Comparing volume per atom and formation energy across crystals that contain tungsten

All values in the table are calculated results: the volume per atom and formation energy of 17 crystals that contain tungsten, obtained with PBEsol in VASP.

\begin{tabular}{lrr}
\hline
crystal & volume per atom (Å³) & formation energy (eV/atom) \\
\hline
AgW (CsCl type) & 16.0 & 1.14 \\
FeW (Cmmm) & 13.4 & 0.14 \\
Re7W (Pmmm) & 14.8 & 0.10 \\
Ti2W3 (I4/mmm) & 15.8 & -0.01 \\
Ti3Al11W2 (P4mm) & 15.2 & -0.29 \\
Ti3W2MoSi3 (I4mm) & 14.7 & -0.29 \\
HfW3Si6Ge2 (Cm) & 14.3 & -0.35 \\
VW3CN3 (Cm) & 10.9 & -0.38 \\
W3Mo2N5 (Amm2) & 10.0 & -0.41 \\
NbW2Si6 (Fmmm) & 13.7 & -0.49 \\
NbWSi4 (Cmmm) & 13.9 & -0.51 \\
TaWMo3N5 (P3m1) & 10.1 & -0.65 \\
HfTaW2N4 (Cm) & 10.5 & -1.02 \\
Zr2HfW3N6 (P-6) & 11.6 & -1.24 \\
WTeO6 (P2\_1/c) & 12.4 & -1.55 \\
K2WSnO6 (Fm-3m) & 12.7 & -2.06 \\
TiNbWMoO8 (Pm) & 11.0 & -2.41 \\
\hline
\end{tabular}

When we compare the formation energy with the volume per atom, we see that a higher formation energy usually comes with a larger volume per atom. One case that goes against this is W3Mo2N5 compared with K2WSnO6. With a formation energy of -0.41 eV/atom against -2.06 eV/atom, W3Mo2N5 has the higher formation energy, but its volume per atom of 10.0 Å³ is smaller than the 12.7 Å³ of K2WSnO6. We split the table into the 5 crystals that contain nitrogen and the others. The mean volume per atom is 10.6 Å³ for the first group and 14.0 Å³ for the second. The volume per atom ranges from 10.0 Å³ for W3Mo2N5 up to 16.0 Å³ for AgW.